**Calculated band gap and mean nearest-neighbour distance of single layers**

This table holds 13 single layers. Each row gives the band gap and mean nearest-neighbour distance, calculated with PBEsol in VASP 6.6.1.

```
crystal        band gap (eV)  mean nearest-neighbour distance (Å)
MnCdCl4                1.873                                2.536
AlB3P4                 1.395                                1.914
GeSn2S6                1.235                                2.459
VBiC2                  0.734                                2.014
CrGaS2I2               0.440                                2.502
Ge3Sb6Te9SeS2          0.182                                2.888
HfTiTeSe3              0.000                                2.604
Mn2AsPSe6              0.000                                2.381
YF                     0.000                                2.348
Ag2O                   0.000                                2.279
ReWMoS6                0.000                                2.375
CrPbTe3                0.000                                2.758
Zr2Pt2Te3SeS4          0.000                                2.508
```

Ge3Sb6Te9SeS2 has the largest mean nearest-neighbour distance in the table, at 2.888 Å. AlB3P4 has the smallest, at 1.914 Å. We find no clear link between the band gap and the mean nearest-neighbour distance in these crystals.